Here we gather the calculated mean nearest-neighbour distance and density of 8 crystals that contain germanium. Every value was obtained with PBEsol using Quantum ESPRESSO 7.5.

```json
[
  {"crystal": "CsGeI2Br (Cm)", "mean nearest-neighbour distance (Å)": 2.9330, "density (g/cm³)": 4.58},
  {"crystal": "CsTlGe2Cl6 (P4/mmm)", "mean nearest-neighbour distance (Å)": 2.7870, "density (g/cm³)": 4.17},
  {"crystal": "LaRh2Ge2 (I4/mmm)", "mean nearest-neighbour distance (Å)": 2.6055, "density (g/cm³)": 8.95},
  {"crystal": "SiGe11 (P3m1)", "mean nearest-neighbour distance (Å)": 2.4396, "density (g/cm³)": 5.08},
  {"crystal": "Si14GeSn (P-42m)", "mean nearest-neighbour distance (Å)": 2.3732, "density (g/cm³)": 2.90},
  {"crystal": "Hg2GePbO6 (R-3)", "mean nearest-neighbour distance (Å)": 2.0066, "density (g/cm³)": 10.49},
  {"crystal": "AlInGeSnO6 (R3)", "mean nearest-neighbour distance (Å)": 1.9618, "density (g/cm³)": 6.15},
  {"crystal": "Si6GeSnO16 (C2)", "mean nearest-neighbour distance (Å)": 1.6380, "density (g/cm³)": 2.80}
]
```

Knowing the mean nearest-neighbour distance of a crystal in this table tells us little about its density, since the two are not related in any evident way. Grouping the table in two, the 3 crystals that contain silicon reach a mean density of 3.59 g/cm³, and the other crystals one of 6.87 g/cm³. The density ranges from 2.80 g/cm³ for Si6GeSnO16 up to 10.49 g/cm³ for Hg2GePbO6, so these two crystals mark the lowest and the highest density in the table.